**A table of density of states near the Fermi level and distance to the site's neighbours for point defects in crystals that contain oxygen**

What follows is a table of 6 point defects in crystals that contain oxygen together with their density of states near the Fermi level and distance to the site's neighbours. The values are not measured but calculated, using PBE as implemented in GPAW.

```
crystal	crystal structure	defect	DOS within 0.4 eV of the Fermi level (states/eV per atom)	mean distance to neighbours (Å)
TiRuO4	Cmmm	12.5% N	0.30	1.95
CuO	P4_2/mmc	12.5% Cl, +1% biaxial strain in the (001) plane	0.61	2.16
Ca3ZnCu2O6	P2/m	16.7% N	0.26	1.76
BaTi2As2O	P4/mmm	La-doped, cell of 24 atoms	0.63	3.81
Ir3RuO8	Cmmm	12.5% F	0.49	2.11
SnO	–	25% F, sheet	0.40	2.40
```

Among these crystals the density of states near the Fermi level is highest for La-doped BaTi2As2O, at 0.63 states/eV per atom, and lowest for Ca3ZnCu2O6 with 16.7% N, at 0.26 states/eV per atom. The distance to the site's neighbours broadly follows the density of states near the Fermi level, so that crystals whose density of states near the Fermi level is higher tend to have a distance to the site's neighbours that is larger too. Compare CuO with 12.5% Cl and SnO with 25% F. Although the density of states near the Fermi level of CuO with 12.5% Cl is higher (0.61 states/eV per atom against 0.40 states/eV per atom), its distance to the site's neighbours (2.16 Å) is smaller than the 2.40 Å of SnO with 25% F.